I've put the band gap, ionisation energy and electron affinity of 12 films with (110) faces into the table below. The figures come from PBE calculations run in SIESTA 5.4.2. The structures had already been relaxed with PBEsol before any of these calculations.

```json
[
  {"crystal": "ZnBe3O4(110)", "crystal structure": "Amm2", "film": "6.4 Å", "band gap (eV)": 2.7, "ionisation energy (eV)": 6.073, "electron affinity (eV)": 3.3},
  {"crystal": "Mg3ZnO4(110)", "crystal structure": "P4/mmm", "film": "10.6 Å", "band gap (eV)": 2.7, "ionisation energy (eV)": 4.612, "electron affinity (eV)": 1.9},
  {"crystal": "Cs2PdF6(110)", "crystal structure": "Fm-3m", "film": "12.6 Å", "band gap (eV)": 2.0, "ionisation energy (eV)": 7.058, "electron affinity (eV)": 5.0},
  {"crystal": "CsKMnH6(110)", "crystal structure": "F-43m", "film": "9.0 Å", "band gap (eV)": 1.9, "ionisation energy (eV)": 4.889, "electron affinity (eV)": 3.0},
  {"crystal": "GaN(110)", "crystal structure": "zinc blende", "film": "11.1 Å", "band gap (eV)": 1.6, "ionisation energy (eV)": 5.628, "electron affinity (eV)": 4.0},
  {"crystal": "AlP(110)", "crystal structure": "–", "film": "10 Å, P at the surface", "band gap (eV)": 1.0, "ionisation energy (eV)": 5.560, "electron affinity (eV)": 4.6},
  {"crystal": "Ca3BN3(110)", "crystal structure": "P4/mmm", "film": "10.0 Å", "band gap (eV)": 0.9, "ionisation energy (eV)": 2.326, "electron affinity (eV)": 1.4},
  {"crystal": "Y2Sc2InN5(110)", "crystal structure": "I4mm", "film": "9.4 Å", "band gap (eV)": 0.9, "ionisation energy (eV)": 3.155, "electron affinity (eV)": 2.3},
  {"crystal": "GaSb(110)", "crystal structure": "zinc blende", "film": "17.3 Å", "band gap (eV)": 0.5, "ionisation energy (eV)": 4.322, "electron affinity (eV)": 3.8},
  {"crystal": "InN(110)", "crystal structure": "zinc blende", "film": "10.6 Å", "band gap (eV)": 0.5, "ionisation energy (eV)": 5.069, "electron affinity (eV)": 4.6},
  {"crystal": "YAuPb(110)", "crystal structure": "half-Heusler", "film": "4.8 Å", "band gap (eV)": 0.5, "ionisation energy (eV)": 3.566, "electron affinity (eV)": 3.1},
  {"crystal": "WSiO4(110)", "crystal structure": "I4_1md", "film": "6.5 Å", "band gap (eV)": 0.3, "ionisation energy (eV)": 4.723, "electron affinity (eV)": 4.4}
]
```

Cs2PdF6(110) has the highest ionisation energy in the table, at 7.058 eV, and Ca3BN3(110) the lowest, at 2.326 eV. If you compare two crystals, the one with the higher ionisation energy usually has the larger electron affinity as well. The trend breaks down for ZnBe3O4(110) and InN(110). Although ZnBe3O4(110) has the higher ionisation energy of the two (6.073 eV and 5.069 eV), its electron affinity is smaller than that of InN(110) (3.3 eV and 4.6 eV).